### Calculated maximum shift of a host atom, defect formation energy and outward shift of the neighbours across indium vacancies in crystals that contain arsenic

The table lists the maximum shift of a host atom, defect formation energy and outward shift of the neighbours of 9 indium vacancies in crystals that contain arsenic, which we calculate with PET-OMAD-S in UPET 0.3.1.

```
crystal	crystal structure	defect	max. shift of a host atom (Å)	defect formation energy (eV)	mean outward shift of neighbours (Å)
In2SbAs	P-4m2	In vacancy, cell of 31 atoms	0.6	2.3	-0.464
AlGaIn4As6	Cm	In vacancy (site 3 of 4), cell of 23 atoms	0.6	3.1	-0.271
GaInAs2	R3m	In vacancy, cell of 27 atoms	0.6	2.7	-0.498
GaIn6As7	Cm	In vacancy (site 1 of 6), cell of 27 atoms	0.6	3.1	-0.425
In3Sb2As	P3m1	In vacancy (next to 4 Sb), cell of 23 atoms	0.6	2.1	-0.520
In4As3P	Cmm2	In vacancy (site 4 of 4), cell of 31 atoms	0.5	3.5	-0.382
In4BSb3As2	R3m	In vacancy (next to 1 As and 3 Sb), cell of 29 atoms	0.5	1.1	-0.472
GaIn2Sb2As	P3m1	In vacancy (next to 3 As and 1 Sb), cell of 23 atoms	0.4	2.7	-0.336
GaIn2AsP2	P3m1	In vacancy (next to 3 As and 1 P), cell of 23 atoms	0.3	3.1	-0.264
```

The outward shift of the neighbours reaches its maximum for the In vacancy in GaIn2AsP2 (-0.264 Å) and its minimum for the In vacancy in In3Sb2As (-0.520 Å). Crystals with a higher defect formation energy mostly have a larger outward shift of the neighbours as well. One exception involves the In vacancy in GaIn6As7 and the In vacancy in GaIn2Sb2As. The defect formation energy of the In vacancy in GaIn6As7 is higher (3.1 eV against 2.7 eV), but its outward shift of the neighbours is smaller (-0.425 Å against -0.336 Å). The comparison of the In vacancy in In4As3P with the In vacancy in AlGaIn4As6 gives a further exception. With 3.5 eV against 3.1 eV, the In vacancy in In4As3P has the higher defect formation energy, while its outward shift of the neighbours of -0.382 Å is smaller than the -0.271 Å of the In vacancy in AlGaIn4As6. The mean outward shift of the neighbours reaches -0.359 Å among the 5 crystals that contain gallium and -0.460 Å among the rest.

All defects here carry no charge. Their energies assume that atoms are exchanged with the pure elements.